For 10 crystals of two elements, the Debye temperature, longitudinal speed of sound and volume per atom given below were obtained from LDA calculations performed in GPAW 26.7.0.

```
crystal,structure,elastic Debye temperature (K),longitudinal speed of sound (km/s),volume per atom (Å³)
Au3N,ReO3 type,178.6,3.56,18.956
Ge3As4,P-43m,288.1,4.31,22.144
ScCd,CsCl type,290.6,4.55,20.246
ScSb,rock salt,303.8,4.74,23.575
YNi2,cubic Laves,367.7,5.27,14.174
SiGe3,P-4m2,402.9,5.69,21.603
OsAs2,Pnnm,442.8,5.71,16.500
NbAs,I4_1md,446.8,6.19,16.804
NbP,I4_1md,556.3,7.38,15.265
LaB6,Pm-3m,829.8,8.81,9.831
```

With 829.8 K, LaB6 shows the highest Debye temperature of the crystals listed, whereas Au3N shows the lowest Debye temperature, 178.6 K. Without exception, the order of the crystals by Debye temperature matches their order by longitudinal speed of sound.